### Computed density, transverse speed of sound and maximum atomic spin moment of selected crystals with the cubic perovskite structure

Using PBE as implemented in Quantum ESPRESSO, the density, transverse speed of sound and maximum atomic spin moment of 6 crystals with the cubic perovskite structure were calculated. The results are shown below.

```
crystal,density (g/cm³),transverse speed of sound (km/s),max. spin moment of an atom (μB)
SrMnO3,5.6,4.257,2.43
NaMnF3,3.0,2.657,4.17
KMnF3,3.3,2.844,4.20
MnTlF3,6.6,1.883,4.22
RbMnF3,4.1,2.589,4.23
CsMnF3,4.8,2.372,4.27
```

The transverse speed of sound and the maximum atomic spin moment tend to move in opposite directions: a higher transverse speed of sound usually comes with a smaller maximum atomic spin moment. Not every pair follows the pattern. For KMnF3 and NaMnF3, the transverse speeds of sound are 2.844 km/s and 2.657 km/s, so KMnF3 has the higher transverse speed of sound, yet the maximum atomic spin moments are 4.20 μB and 4.17 μB, and the maximum atomic spin moment of KMnF3 is the larger one. The series NaMnF3 2.657 km/s, KMnF3 2.844 km/s, RbMnF3 2.589 km/s, CsMnF3 2.372 km/s replaces one element by the next heavier one in its group, yet the transverse speed of sound does not change in one direction throughout. The transverse speed of sound ranges from 1.883 km/s for MnTlF3 to 4.257 km/s for SrMnO3.